Using the unnamed code with PBEsol, maximum zone-centre phonon frequency without LO shift, basal-plane Drude plasma energy and basal-plane product of resistivity and mean free path were computed for 11 crystals that contain ruthenium, and these values make up the table below.

| crystal | structure | max. phonon at Γ, no LO shift (cm⁻¹) | basal-plane Drude plasma energy (eV) | basal-plane product of resistivity and mean free path (×10⁻¹⁶ Ω m²) |
|---|---|---|---|---|
| NiRuSi2 | P4mm | 411.1 | 2.85 | 21.3 |
| TiPtRuSi2 | I-4m2 | 583.5 | 3.85 | 15.2 |
| HfRuN | P3m1 | 498.1 | 3.91 | 12.6 |
| NiRu2 | P-62m | 272.6 | 4.34 | 8.5 |
| TaAlNiRu | P4mm | 328.2 | 4.75 | 8.3 |
| Al3NiIrRu | P4mm | 408.6 | 4.87 | 12.5 |
| Al2CuRu3 | P-3m1 | 351.9 | 4.93 | 7.2 |
| NiRuSi4 | P4/mmm | 394.4 | 5.42 | 11.2 |
| TiTaRu2 | P-6m2 | 253.8 | 5.89 | 7.2 |
| CuPtIrRu | P4mm | 257.9 | 6.33 | 6.7 |
| PtRhRu2 | I4/mmm | 223.9 | 8.85 | 3.9 |

Basal-plane product of resistivity and mean free path and maximum zone-centre phonon frequency without LO shift tend to move together here, a larger basal-plane product of resistivity and mean free path mostly coming with a higher maximum zone-centre phonon frequency without LO shift. Against the tendency, NiRu2 combines a larger basal-plane product of resistivity and mean free path than Al2CuRu3 (8.5 ×10⁻¹⁶ Ω m² against 7.2 ×10⁻¹⁶ Ω m²) with a maximum zone-centre phonon frequency without LO shift that is lower (272.6 cm⁻¹ against 351.9 cm⁻¹). If only the 3 crystals that contain silicon are taken, the mean maximum zone-centre phonon frequency without LO shift is 463.0 cm⁻¹. Without them it is 324.4 cm⁻¹.